# Point defects in crystals that contain tellurium: change in volume per atom and distance to the site's neighbours

The change in volume per atom and distance to the site's neighbours of 13 point defects in crystals that contain tellurium were calculated with r2SCAN+D3(BJ) in the unnamed plane-wave code and are tabulated below.

| crystal | crystal structure | defect | change in volume (%) | mean distance to neighbours (Å) |
|---|---|---|---|---|
| CdSnTe3 | R3m | 25% Sb | 0.109 | 3.0722 |
| BiTeF | P6_3mc | As-doped, cell of 24 atoms | -3.970 | 2.8137 |
| SiTe2 | CdI2 type | 6.25% Al | 0.025 | 2.7620 |
| MoTeSe | P-6m2 | Sb-doped, cell of 24 atoms | -0.335 | 2.7578 |
| TeSe | P2 | 16.7% Sb | -3.064 | 2.6851 |
| SbAs3Te6 | P2_1/m | S-doped, cell of 40 atoms | -0.550 | 2.6420 |
| Pt2TeSe2S | P3m1 | 25% Cl | 0.422 | 2.5627 |
| Ga3In3Te4Se2 | Cm | As-doped, cell of 36 atoms | -2.585 | 2.5426 |
| InTe | R3m | P-doped, cell of 28 atoms | -2.795 | 2.5285 |
| MoTeS | R3m | 25% As | -0.479 | 2.5186 |
| PtTeSe | P3m1 | 11.1% P | -1.365 | 2.4509 |
| W2Mo2TeS7 | P3m1 | N-doped, cell of 36 atoms | -1.052 | 2.0068 |
| GaBiTeO6 | P312 | Al-doped, cell of 54 atoms | -0.521 | 1.9114 |

No consistent connection between distance to the site's neighbours and change in volume per atom appears in the table.